Using Quantum ESPRESSO 7.5 at the PBEsol level, I obtained the maximum zone-centre phonon frequency without LO shift, effective electron mass, volume per atom and minimum optical phonon frequency of 20 crystals with the half-Heusler structure, as listed below.

| crystal | max. phonon at Γ, no LO shift (cm⁻¹) | electron mass (mₑ) | volume per atom (Å³) | min. optical phonon at Γ (cm⁻¹) |
|---|---|---|---|---|
| YPtSb | 184.9 | 0.048 | 23.2 | 132.06 |
| LiAgS | 274.4 | 0.101 | 17.1 | 151.63 |
| HfIrSb | 176.8 | 0.196 | 20.6 | 163.36 |
| TaInPt | 187.9 | 0.205 | 19.8 | 152.33 |
| LiAlC | 592.9 | 0.264 | 9.7 | 537.13 |
| TaRuP | 289.5 | 0.287 | 16.2 | 220.52 |
| NbRuBi | 212.1 | 0.296 | 20.2 | 163.19 |
| LiGaC | 539.2 | 0.296 | 10.0 | 437.72 |
| CsKS | 145.5 | 0.350 | 38.2 | 90.12 |
| ZrIrSb | 202.8 | 0.400 | 20.7 | 173.29 |
| ZrRuTe | 215.0 | 0.414 | 20.4 | 185.96 |
| TiAlAu | 278.7 | 0.586 | 18.3 | 228.51 |
| HfPdGe | 206.3 | 0.627 | 18.7 | 172.38 |
| ZrPdGe | 220.1 | 0.679 | 18.8 | 188.78 |
| TiGaAu | 229.7 | 0.691 | 18.2 | 181.95 |
| HfPtGe | 182.3 | 0.987 | 19.0 | 173.24 |
| TiPdGe | 250.1 | 1.125 | 17.0 | 208.01 |
| TaCoSi | 343.3 | 1.487 | 14.4 | 270.87 |
| BaHF | 740.1 | 1.603 | 19.8 | 184.43 |
| ZrCoAs | 256.8 | 2.322 | 16.0 | 221.83 |

Crystals with a larger volume per atom mostly have a lower maximum zone-centre phonon frequency without LO shift. One counterexample is BaHF compared with TiPdGe. Its volume per atom is larger (19.8 Å³ versus 17.0 Å³), while its maximum zone-centre phonon frequency without LO shift is higher (740.1 cm⁻¹ versus 250.1 cm⁻¹). A further exception is ZrRuTe against HfPtGe: ZrRuTe has the larger volume per atom (20.4 Å³ versus 19.0 Å³), but its maximum zone-centre phonon frequency without LO shift is higher, at 215.0 cm⁻¹ compared with 182.3 cm⁻¹.